**Minimum direct gap and effective hole mass of single layers**

The table below lists the minimum direct gap and effective hole mass of 11 single layers, calculated with LDA in GPAW. The structures used here come from an earlier relaxation with PBEsol, a different method.

```
crystal      minimum direct gap (eV)  hole mass (mₑ)
AgBiSb2Se6                      0.42             0.2
AgBiAs2Se6                      0.61             0.2
GeSnSb4Se8                      0.70             0.8
GaIn2Sb3Se9                     0.95             0.4
MoTe2                           1.15             0.7
GaIn2Sb3S9                      1.25             0.5
AgBiP2Se6                       1.38             0.9
MoSe2                           1.55             0.6
W3Se2S4                         1.90             0.5
Sn3SO6                          2.32             1.1
Pb3SO6                          2.74             1.2
```

The 7 crystals that contain selenium have a mean effective hole mass of 0.5 mₑ, the others one of 0.9 mₑ. As a rule, the larger the minimum direct gap, the larger the effective hole mass, though not without exceptions. Not every pair follows this. For W3Se2S4 and GeSnSb4Se8 the minimum direct gap is 1.90 eV and 0.70 eV, and the effective hole mass is 0.5 mₑ and 0.8 mₑ, so W3Se2S4 has the larger minimum direct gap but the smaller effective hole mass.